# Calculated electron affinity and minimum direct gap of films that contain germanium

Here we collect calculated values of the electron affinity and minimum direct gap for 9 films that contain germanium. Every value comes from optB88-vdW calculations run in VASP 6.6.1. Before these calculations, the structures were relaxed using PBE, which is not the method used for the values here.

<table>
<tr><th>crystal</th><th>crystal structure</th><th>film</th><th>electron affinity (eV)</th><th>minimum direct gap (eV)</th></tr>
<tr><td>Si3Ge(100)</td><td>P2/m</td><td>19.2 Å, H-capped</td><td>4.09</td><td>0.94</td></tr>
<tr><td>SiGe(110)</td><td>zinc blende</td><td>9.9 Å, H-capped</td><td>3.62</td><td>1.19</td></tr>
<tr><td>GeSnSe2(11-20)</td><td>R3m</td><td>4.1 Å</td><td>3.99</td><td>1.45</td></tr>
<tr><td>Si5Ge(11-20)</td><td>P3m1</td><td>5.9 Å, H-capped</td><td>3.49</td><td>1.59</td></tr>
<tr><td>Ge3C(11-20)</td><td>P3m1</td><td>7.3 Å</td><td>4.50</td><td>0.47</td></tr>
<tr><td>BeGeAs2(11-20)</td><td>R3m</td><td>9.7 Å</td><td>5.06</td><td>0.22</td></tr>
<tr><td>Ge2TeS(010)</td><td>Cm</td><td>8.1 Å</td><td>4.24</td><td>1.15</td></tr>
<tr><td>Si2GeC(100)</td><td>Pmn2_1</td><td>10.0 Å</td><td>4.66</td><td>0.61</td></tr>
<tr><td>GeSnTeSe(11-20)</td><td>R3m</td><td>4.2 Å</td><td>4.11</td><td>1.07</td></tr>
</table>

For the minimum direct gap, the extremes are Si5Ge(11-20) (1.59 eV) and BeGeAs2(11-20) (0.22 eV), the former being the largest and the latter the smallest. As a general trend, a crystal with a larger minimum direct gap tends to have a smaller electron affinity. Compare Ge2TeS(010) with Si3Ge(100). The minimum direct gap is 1.15 eV for Ge2TeS(010) and 0.94 eV for Si3Ge(100), so Ge2TeS(010) has the larger minimum direct gap, but its electron affinity is larger: 4.24 eV against 4.09 eV.